The table covers 12 crystals of space group P2_1 that contain oxygen. Each row gives the mean nearest-neighbour distance and bulk modulus as calculated with SevenNet-0 in SevenNet 0.13.0.

| crystal | mean nearest-neighbour distance (Å) | bulk modulus (GPa) |
|---|---|---|
| ZrHfSn2O8 | 2.0936 | 179 |
| YTaO4 | 2.0503 | 158 |
| YNbO4 | 2.0362 | 142 |
| La2YAlO6 | 2.0331 | 104 |
| TiNbO4 | 1.9639 | 100 |
| WMoO6 | 1.8314 | 51 |
| TiGeN2O | 1.8128 | 80 |
| HfGeO4 | 1.7792 | 101 |
| SiGeN2O | 1.7059 | 96 |
| TiSiO4 | 1.7056 | 14 |
| SiGeO4 | 1.6711 | 14 |
| SiCO4 | 1.4270 | 54 |

SiGeN2O and TiSiO4 have nearly the same mean nearest-neighbour distance (1.7059 Å and 1.7056 Å), but clearly different bulk moduli: 96 GPa and 14 GPa. There is a tendency for the bulk modulus to be higher where the mean nearest-neighbour distance is larger.

The trend breaks for WMoO6 and SiGeN2O. Although WMoO6 has the larger mean nearest-neighbour distance of the two (1.8314 Å and 1.7059 Å), its bulk modulus is lower, at 51 GPa against 96 GPa. The comparison of TiSiO4 with SiCO4 likewise goes against the trend. The mean nearest-neighbour distance of TiSiO4 is larger (1.7056 Å vs. 1.4270 Å), yet the bulk modulus of TiSiO4 is lower (14 GPa vs. 54 GPa).